**Calculated surface energy, minimum direct gap, electron affinity and mean nearest-neighbour distance for films that contain sulfur**

Below are 10 films that contain sulfur. For each one, the table gives surface energy, minimum direct gap, electron affinity and mean nearest-neighbour distance. The values come from r2SCAN+D4 calculations in the unnamed plane-wave code.

| crystal | crystal structure | film | surface energy (J/m²) | minimum direct gap (eV) | electron affinity (eV) | mean nearest-neighbour distance (Å) |
|---|---|---|---|---|---|---|
| KAuS(100) | Cmcm | 6.3 Å | 0.28 | 2.5 | 2.218 | 2.599 |
| CaCu2S2(11-20) | P-3m1 | 11.5 Å | 0.80 | 1.6 | 2.404 | 2.387 |
| MgCdS2(11-20) | P3m1 | 4.0 Å | 0.55 | 3.4 | 3.317 | 2.392 |
| ZnBe3TeSe2S(010) | Cm | 11.4 Å | 0.84 | 2.2 | 3.945 | 2.194 |
| Zn2Cd2SeS3(11-20) | R3m | 10.0 Å | 0.52 | 2.1 | 3.954 | 2.384 |
| AgGaS2(110) | I-42d | 10.2 Å | 0.58 | 2.2 | 4.066 | 2.303 |
| In2S3(10-10) | R-3c | 3.8 Å | 0.33 | 2.3 | 4.318 | 2.470 |
| InAg2BS4(100) | I-4 | 8.3 Å | 0.83 | 1.5 | 4.390 | 2.117 |
| Cu2SiS3(110) | Cmc2_1 | 5.4 Å | 0.55 | 1.3 | 4.552 | 2.141 |
| Ag2S3(100) | Fdd2 | 6.0 Å | 0.54 | 1.3 | 4.622 | 2.218 |

Crystals with a higher surface energy mostly have a smaller mean nearest-neighbour distance. Compare CaCu2S2(11-20) with Ag2S3(100). CaCu2S2(11-20) has the higher surface energy: 0.80 J/m² against 0.54 J/m². Its mean nearest-neighbour distance is larger, though: 2.387 Å against 2.218 Å. The highest surface energy in the table belongs to ZnBe3TeSe2S(010). The lowest belongs to KAuS(100).